The table lists 13 crystals that contain silicon with their mean nearest-neighbour distance and density of states near the Fermi level, all calculated with PBEsol in the unnamed plane-wave code.

\begin{tabular}{lrr}
\hline
crystal & mean nearest-neighbour distance (Å) & DOS within 0.2 eV of the Fermi level (states/eV per atom) \\
\hline
SiSn2Pb (P2\_1/m) & 2.629 & 0.11 \\
Si2GeSn (P3m1) & 2.457 & 0.12 \\
NbSi4C5 (Imm2) & 1.900 & 0.21 \\
TaW2SiGe5 (Cm) & 2.671 & 0.32 \\
ZrSi3Ge2C2 (P3m1) & 2.108 & 0.34 \\
TaSi2 (P6\_422) & 2.565 & 0.37 \\
HfMoSiC (R3m) & 2.277 & 0.42 \\
Hf2TaMoSi4 (Pmm2) & 2.626 & 0.43 \\
Zr3HfSi4 (Pmmm) & 2.729 & 0.45 \\
ZrTiSi2 (Pmmm) & 2.695 & 0.51 \\
Ti4Si3Ge (P2/m) & 2.599 & 0.52 \\
ZrTaSi2 (P4/mmm) & 2.597 & 0.53 \\
VSi2 (Cmcm) & 2.447 & 0.56 \\
\hline
\end{tabular}

The density of states near the Fermi level is highest for VSi2 (0.56 states/eV per atom) and lowest for SiSn2Pb (0.11 states/eV per atom). There is no clear connection here between the density of states near the Fermi level and the mean nearest-neighbour distance.